Crystals that contain silicon: minimum direct gaps

I ran r2SCAN calculations in the unnamed plane-wave code for 9 crystals that contain silicon, and the table gives the resulting minimum direct gaps. The mean atomic mass requires no calculation beyond the formula itself.

```
crystal	structure	mean atomic mass (u)	minimum direct gap (eV)
ZrSiO4	P4/nbm	30.6	3.91
In2Si2O7	C2/m	36.2	3.63
Ga4SiSnO10	Amm2	36.6	3.37
BaNa2SiS4	I-42m	42.5	3.35
Cd2SiSnO6	R3	46.8	2.40
SrCu2SiS4	I-42m	46.4	1.72
ZnCuAgSiS4	I-4	49.1	1.54
LaSiO	R-3m	61.0	0.86
WSiO4	I4_1md	46.0	0.82
```

At the upper end of the minimum direct gap values is ZrSiO4 with 3.91 eV. At the lower end is WSiO4 with 0.82 eV. On the whole, the mean atomic mass runs against the minimum direct gap: where the minimum direct gap is larger, the mean atomic mass is usually lower. This does not hold for Cd2SiSnO6 and WSiO4. Although the minimum direct gap of Cd2SiSnO6 is larger (2.40 eV compared with 0.82 eV), its mean atomic mass is higher (46.8 u compared with 46.0 u).